Crystals that contain vanadium compared by longitudinal speed of sound, density, minimum optical phonon frequency and formation energy

For 9 crystals that contain vanadium, the longitudinal speed of sound, density, minimum optical phonon frequency and formation energy were calculated in UPET at the PET-MAD-S 1.6 level and are listed below.

```
crystal     structure  longitudinal speed of sound (km/s)  density (g/cm³)  min. optical phonon at Γ (cm⁻¹)  formation energy (eV/atom)
V6CN5            P2/m                                8.45             6.18                           −298.2                      −1.096
VMoN2            Pnnm                                8.45             7.73                           −225.8                      −0.864
VWN            P4/nmm                                5.84            12.53                             76.9                      −0.422
Zr2HfV2N5        R-3m                                7.20             8.30                             85.7                      −1.624
Ti2Ta2VC5        R-3m                                7.00             9.16                             87.7                      −0.847
Ti2VGe6          C222                                5.74             7.04                            107.0                      −0.298
Hf2V2Si3Ge         Pm                                5.70             8.35                            118.2                      −0.527
TaVGe            P3m1                                4.70            10.44                            123.2                       0.072
TaNb2VN4         Pmm2                                7.89             9.51                            176.0                      −1.347
```

Averaged over the 3 crystals that contain germanium, the longitudinal speed of sound is 5.38 km/s, against 7.47 km/s for the rest. Crystals with a higher longitudinal speed of sound mostly have a lower formation energy, though not in every case. Compare VMoN2 with Zr2HfV2N5. The longitudinal speed of sound of VMoN2 is higher (8.45 km/s against 7.20 km/s), yet its formation energy (−0.864 eV/atom) is higher than that of Zr2HfV2N5 (−1.624 eV/atom). Per the usual convention, the table gives imaginary phonon frequencies as negative numbers. Should any appear for a structure, that structure is unstable in the form listed. Calculations of this kind do not show whether all of these crystals can be made, and some exist only on paper.